### Table of mean nearest-neighbour distance and density for crystals of space group Cm

For 9 crystals of space group Cm I calculated the mean nearest-neighbour distance and density with PBEsol, using the unnamed plane-wave code, and collected the results below. Mean atomic mass is listed for reference. It follows from the formula.

| crystal | mean nearest-neighbour distance (Å) | density (g/cm³) | mean atomic mass (u) |
|---|---|---|---|
| In4SbAs2P | 2.61 | 5.457 | 95 |
| VW2Si3Ge3 | 2.59 | 9.576 | 80 |
| V2CrRh5 | 2.58 | 10.652 | 84 |
| Mg5CdS6 | 2.45 | 2.577 | 36 |
| CrNi10W | 2.45 | 10.494 | 69 |
| GaInO3 | 1.95 | 6.458 | 47 |
| TiW2MoO8 | 1.94 | 8.172 | 53 |
| W3GeSn2O15 | 1.90 | 7.187 | 52 |
| CuSiO3 | 1.73 | 4.776 | 28 |

There is a rough trend. A larger mean nearest-neighbour distance usually comes with a higher mean atomic mass. Compare Mg5CdS6 and TiW2MoO8: Mg5CdS6 has a mean nearest-neighbour distance of 2.45 Å and TiW2MoO8 one of 1.94 Å, so Mg5CdS6 has the larger mean nearest-neighbour distance. Its mean atomic mass is lower, though: 36 u for Mg5CdS6, 53 u for TiW2MoO8. In4SbAs2P has the largest mean nearest-neighbour distance in the table at 2.61 Å, and CuSiO3 the smallest at 1.73 Å.